### Crystals with the rock-salt structure compared by Fermi velocity and lattice parameter a

For 19 crystals with the rock-salt structure, the Fermi velocity and lattice parameter a below were calculated with r2SCAN in VASP 6.6.1. The column for mean atomic mass is derived from the formula alone.

| crystal | mean Fermi velocity (×10⁵ m/s) | mean atomic mass (u) | a (Å) |
|---|---|---|---|
| NiH | 4.414 | 30 | 3.68 |
| VC | 4.868 | 31 | 4.15 |
| ZrO | 7.694 | 54 | 4.58 |
| CoP | 5.040 | 45 | 4.60 |
| RuSi | 3.408 | 65 | 4.86 |
| HgO | 3.023 | 108 | 4.88 |
| FeS | 2.091 | 44 | 5.00 |
| CeN | 2.304 | 77 | 5.04 |
| LaO | 7.158 | 77 | 5.14 |
| NiSb | 9.167 | 90 | 5.22 |
| NiBi | 8.937 | 134 | 5.41 |
| HoS | 1.816 | 98 | 5.52 |
| TiSb | 3.619 | 85 | 5.59 |
| GeSb | 14.958 | 97 | 5.77 |
| CdSb | 10.508 | 117 | 5.98 |
| ScBi | 6.227 | 127 | 6.01 |
| TbTe | 0.818 | 143 | 6.25 |
| InBi | 10.664 | 162 | 6.26 |
| BiTe | 11.985 | 168 | 6.47 |

As a rule, a larger lattice parameter a goes with a higher mean atomic mass in this table. TiSb runs against this: its lattice parameter a is larger than that of HgO (5.59 Å against 4.88 Å), but its mean atomic mass is lower (85 u against 108 u). The tendency also fails for GeSb and NiBi. Although the lattice parameter a of GeSb is larger (5.77 Å against 5.41 Å), its mean atomic mass is lower (97 u against 134 u for NiBi). The lattice parameter a averages 6.04 Å over the 4 crystals that contain bismuth and 5.08 Å over all others.